Calculated effective hole mass and band gap across crystals of two elements

The table lists the effective hole mass and band gap of 9 crystals of two elements, which we calculate with HLE17 in VASP 6.6.1. The structures come from a prior relaxation with HSE06+D3.

| crystal | structure | hole mass (mₑ) | band gap (eV) |
|---|---|---|---|
| HgCl | I4/mmm | 1.6 | 2.96 |
| HgBr | I4/mmm | 1.5 | 2.48 |
| HgI | I4/mmm | 0.9 | 1.99 |
| HgF | I4/mmm | 4.1 | 1.90 |
| GaSe | R3m | 0.4 | 1.50 |
| MoSe2 | R3m | 1.1 | 1.15 |
| HfSe2 | CdI2 type | 0.3 | 0.86 |
| Bi2Te3 | R-3m | 0.2 | 0.79 |
| Bi2Te3 | R3m | 0.3 | 0.71 |

Crystals with a larger band gap mostly have a larger effective hole mass as well. An exception is HgBr, whose band gap of 2.48 eV is larger than that of HgF (1.90 eV), while its effective hole mass, 1.5 mₑ, is smaller than that of HgF, 4.1 mₑ. Along the series HgF 4.1 mₑ, HgCl 1.6 mₑ, HgBr 1.5 mₑ, HgI 0.9 mₑ, the effective hole mass falls at each step down the group.